The values in the table are not measured but calculated: density of states near the Fermi level, maximum shift of a host atom, defect formation energy and outward shift of the neighbours for 10 point defects in crystals that contain copper, obtained with r2SCAN+rVV10 in the unnamed code.

| crystal | crystal structure | defect | DOS within 0.4 eV of the Fermi level (states/eV per atom) | max. shift of a host atom (Å) | defect formation energy (eV) | mean outward shift of neighbours (Å) |
|---|---|---|---|---|---|---|
| SrCaCu2P2 | P-3m1 | Ca-on-Cu antisite, cell of 24 atoms | 0.301 | 0.302 | 1.719 | 0.12 |
| Ni4CuAuSn2 | R-3m | Ni vacancy (next to 1 Au, 3 Cu, 6 Ni and 4 Sn), cell of 31 atoms | 0.487 | 0.257 | −0.006 | −0.02 |
| CoCuSi4 | R-3m | Cu vacancy, cell of 23 atoms | 0.264 | 0.248 | 0.755 | −0.10 |
| AlCu | P4/mmm | Cu vacancy, cell of 31 atoms | 0.265 | 0.140 | −0.112 | −0.03 |
| CaCuP | P6_3/mmc | P vacancy, cell of 23 atoms | 0.292 | 0.119 | 4.343 | 0.12 |
| TiAl2NiCu4 | Pmmm | Ni-on-Al antisite (next to 2 Al, 8 Cu and 2 Ti), cell of 32 atoms | 0.576 | 0.116 | 0.046 | −0.04 |
| Ti2Al2NiCu2Ir | P-4m2 | Al-on-Ir antisite, cell of 32 atoms | 0.457 | 0.068 | 1.861 | 0.06 |
| Al5NiCu | R3m | Ni-on-Cu antisite, cell of 28 atoms | 0.374 | 0.048 | −0.554 | −0.02 |
| NbCuPd6 | P4/mmm | Nb vacancy, cell of 31 atoms | 0.883 | 0.023 | 3.685 | 0.00 |
| Ni2Cu7 | P-31m | Ni-on-Cu antisite (next to 6 Cu and 6 Ni), cell of 27 atoms | 0.576 | 0.016 | 0.066 | −0.01 |

Crystals with a larger outward shift of the neighbours mostly have a higher defect formation energy as well. A case that runs against it is the Ni-on-Cu antisite in Al5NiCu, whose outward shift of the neighbours of −0.02 Å exceeds the −0.10 Å of the Cu vacancy in CoCuSi4, while its defect formation energy of −0.554 eV is lower than the value for the Cu vacancy in CoCuSi4, 0.755 eV. The trend also fails for the Ca-on-Cu antisite in SrCaCu2P2 and the Nb vacancy in NbCuPd6: the Ca-on-Cu antisite in SrCaCu2P2 has the larger outward shift of the neighbours of the two (0.12 Å against 0.00 Å), but its defect formation energy is lower, 1.719 eV compared with 3.685 eV for the Nb vacancy in NbCuPd6. Averaged over the 5 crystals that contain nickel, the defect formation energy is 0.283 eV, against 2.078 eV for the remaining crystals. Looking down the defect formation energy column, the largest value belongs to the P vacancy in CaCuP (4.343 eV) and the smallest to the Ni-on-Cu antisite in Al5NiCu (−0.554 eV). These are neutral defects. Their energies are for exchange of atoms with the pure elements.